Using VASP with PBE+D3(BJ), the substitution energy and distance to the site's neighbours were calculated for 11 point defects in crystals that contain indium, and the table below gives the values.

| crystal | crystal structure | defect | substitution energy (eV) | mean distance to neighbours (Å) |
|---|---|---|---|---|
| GaInS2 | P6_3mc | Co-doped, cell of 32 atoms | 1.7 | 2.2606 |
| Ga3InSe2S2 | P3m1 | P-doped, cell of 32 atoms | 1.4 | 2.3215 |
| GaInTe2 | P-6m2 | P-doped, cell of 32 atoms | 0.7 | 2.3978 |
| GaIn3S4 | P3m1 | Al-doped, cell of 32 atoms | −0.8 | 2.3987 |
| InAgI4 | P-3m1 | S-doped, cell of 36 atoms | 0.2 | 2.5990 |
| In4Se3S | P3m1 | Cd-doped, cell of 32 atoms | 0.8 | 2.6736 |
| GaIn3Se3S | P3m1 | Hg-doped, cell of 32 atoms | 1.2 | 2.7088 |
| GaIn3Se2S2 | R3m | Cl-doped, cell of 32 atoms | 0.3 | 2.7339 |
| LiInI2Br2 | P2/m | Ge-doped, cell of 24 atoms | 1.4 | 2.8013 |
| InSe | P-6m2 | Pb-doped, cell of 32 atoms | 1.1 | 2.8649 |
| GaIn3Te2Se2 | P3m1 | Pb-doped, cell of 32 atoms | 1.1 | 2.8716 |

The substitution energy spans from −0.8 eV for Al-doped GaIn3S4 up to 1.7 eV for Co-doped GaInS2. No clear relation between distance to the site's neighbours and substitution energy appears in this table. In what follows, defects are neutral, and each energy assumes that atoms are exchanged with the pure elements.